None of the numbers in this table were measured. They are the formation energy and volume per atom of 7 crystals that contain phosphorus, computed with PBE in VASP 6.6.1. Unlike the other columns, the mean atomic mass requires no calculation of the crystal. The formula alone fixes it.

```
crystal	formation energy (eV/atom)	volume per atom (Å³)	mean atomic mass (u)
Ga4In4Sb5AsP2 (Fmm2)	-0.15	29.74	92.7
Al8Bi3Sb3P2 (P3m1)	-0.11	28.71	79.4
Bi3SbPClO4 (Cm)	-0.94	19.17	87.9
CaTiPd4P4 (C2/m)	-0.66	16.12	63.8
AlGa3Bi2P2 (Amm2)	-0.11	26.54	89.5
Tb2Mn3Cu9P7 (Pm)	-0.45	14.18	60.5
Al4BiP3 (Amm2)	-0.35	23.45	51.2
```

- There is a general tendency in the table for a higher formation energy to go along with a larger volume per atom.
- The tendency does not hold everywhere. Compared with Bi3SbPClO4, Tb2Mn3Cu9P7 has a higher formation energy (−0.45 eV/atom against −0.94 eV/atom) but a smaller volume per atom (14.18 Å³ against 19.17 Å³).
- Of all the crystals in the table, Ga4In4Sb5AsP2 has the largest volume per atom, at 29.74 Å³, and Tb2Mn3Cu9P7 has the smallest, at 14.18 Å³.
- On average, the volume per atom is 26.23 Å³ for the 3 crystals that contain aluminium and 19.80 Å³ for the remaining ones.